The table gives the volume per atom, lattice parameter b and lattice parameter c of 8 crystals of space group Aem2 that contain sulfur, all of which I computed at the PET-MAD-S 1.6 level using UPET 0.3.1.

| crystal | volume per atom (Å³) | b (Å) | c (Å) |
|---|---|---|---|
| Ag2GePbS4 | 24.8 | 7.5743 | 14.32 |
| GaCuTeS | 22.9 | 7.9743 | 11.45 |
| AlGaAg2S4 | 21.6 | 7.8478 | 10.85 |
| ZnGa2S4 | 21.0 | 7.5083 | 10.41 |
| Mg2AlAgS4 | 22.0 | 7.8640 | 11.40 |
| CdCu2GeS4 | 19.8 | 7.6194 | 10.86 |
| CdAg2SnSe2S2 | 26.6 | 8.6126 | 11.60 |
| ZnCu2GeS4 | 18.6 | 7.5229 | 10.53 |

- In general, the lattice parameter c is larger where the volume per atom is larger, although the trend is not strict.
- An exception: AlGaAg2S4 has a larger volume per atom than CdCu2GeS4 (21.6 Å³ against 19.8 Å³), yet its lattice parameter c of 10.85 Å is smaller than the 10.86 Å of CdCu2GeS4.
- CdAg2SnSe2S2 shows the largest volume per atom in the table, 26.6 Å³, while ZnCu2GeS4 shows the smallest, 18.6 Å³.